The 6 crystals that contain rhodium in the table below were calculated with LDA in PySCF 2.15.1, and for each we give the maximum atomic spin moment and degree of spin polarisation near the Fermi level. Before the calculations reported here, each structure was relaxed with PBEsol.

```
crystal,max. spin moment of an atom (μB),degree of spin polarisation (%)
MnRh (CsCl type),3.572,80.5
FeRh (CsCl type),3.176,77.4
CoRh (WC type),1.847,8.7
EuRh2As2 (I4/mmm),6.974,7.8
GdIn5Rh (P4/mmm),7.200,3.1
GdRh3B (Pm-3m),7.083,0.5
```

Crystals with a larger maximum atomic spin moment mostly show a lower degree of spin polarisation near the Fermi level, although not every pair need follow this. One exception is given by MnRh and CoRh: the maximum atomic spin moment is larger for MnRh (3.572 μB) than for CoRh (1.847 μB), while the degree of spin polarisation near the Fermi level is higher for MnRh (80.5 %) than for CoRh (8.7 %). GdIn5Rh has the largest maximum atomic spin moment in the table, at 7.200 μB, and CoRh has the smallest maximum atomic spin moment, at 1.847 μB.